Table of maximum zone-centre phonon frequency without LO shift and minimum optical phonon frequency for crystals of space group P3m1

For 9 crystals of space group P3m1 I ran r2SCAN calculations in VASP 6.6.1. The table shows the resulting maximum zone-centre phonon frequency without LO shift and minimum optical phonon frequency. The average atomic mass is fixed by the formula, so it doesn't depend on the calculations.

```
crystal     max. phonon at Γ, no LO shift (cm⁻¹)  mean atomic mass (u)  min. optical phonon at Γ (cm⁻¹)
MgSiP2                                     573.4                 28.58                             86.4
AlIn3As3P                                  419.8                 78.40                             38.3
CdPbSeS                                    267.0                107.66                             19.7
TiSiC2                                     747.8                 24.99                            206.3
Hg4Te3Se                                   158.7                158.02                             16.5
Hg4TeSeS2                                  263.5                134.13                             14.0
Cd3HgTeSe3                                 186.4                112.79                             19.4
Cd3TeSeS                                   267.8                 95.98                             27.0
Hg3SeS2                                    269.1                124.14                             18.2
```

In general, the mean atomic mass goes down as the maximum zone-centre phonon frequency without LO shift goes up. Where the maximum zone-centre phonon frequency without LO shift is higher, the mean atomic mass tends to be lower. It doesn't hold for every pair. For Hg3SeS2 I get a maximum zone-centre phonon frequency without LO shift of 269.1 cm⁻¹ and a mean atomic mass of 124.14 u, for CdPbSeS a maximum zone-centre phonon frequency without LO shift of 267.0 cm⁻¹ and a mean atomic mass of 107.66 u, so Hg3SeS2 has the higher maximum zone-centre phonon frequency without LO shift but its mean atomic mass is higher. TiSiC2 has the highest maximum zone-centre phonon frequency without LO shift in the table at 747.8 cm⁻¹, and Hg4Te3Se has the lowest maximum zone-centre phonon frequency without LO shift at 158.7 cm⁻¹.